**Crystals of space group I4/mmm: density and mean nearest-neighbour distance**

LAMMPS 22 Jul 2025 calculations with EAM gave the density and mean nearest-neighbour distance of the 14 crystals of space group I4/mmm set out in the table. The mean atomic mass given in the table is simply taken from the formula of each crystal.

| crystal | mean atomic mass (u) | density (g/cm³) | mean nearest-neighbour distance (Å) |
|---|---|---|---|
| TiAl4 | 31.2 | 3.054 | 2.87 |
| Al2Cu | 39.2 | 4.842 | 2.57 |
| Al3Cu4 | 47.9 | 5.849 | 2.60 |
| Ni3Cu | 59.9 | 8.943 | 2.51 |
| MgAg6 | 95.9 | 8.945 | 2.89 |
| Co3Ni2Pt2 | 97.8 | 13.620 | 2.50 |
| Ni3Pt2 | 113.2 | 15.237 | 2.50 |
| Pd2Pt | 136.0 | 15.378 | 2.73 |
| Pd5Pt3 | 139.7 | 15.806 | 2.74 |
| Ta8Au | 182.7 | 16.673 | 2.84 |
| AgAu3 | 174.7 | 17.267 | 2.87 |
| Ta2W | 181.9 | 17.591 | 2.80 |
| FePt2 | 148.7 | 18.306 | 2.60 |
| AuPt2 | 195.7 | 20.607 | 2.77 |

The density is highest for AuPt2 (20.607 g/cm³) and lowest for TiAl4 (3.054 g/cm³). On the whole, crystals with a higher mean atomic mass also have a higher density. The tendency is not without exceptions.

Compare Ta8Au and FePt2. Although Ta8Au has the higher mean atomic mass (182.7 u, with 148.7 u for FePt2), its density is lower, at 16.673 g/cm³ against 18.306 g/cm³. The lower density of Ta8Au comes entirely from the room its atoms take up (18.20 Å³ per atom, against 13.49 Å³ for FePt2), which outweighs their greater mass. The 3 crystals that contain aluminium have a mean density of 4.582 g/cm³, against 15.307 g/cm³ for the others.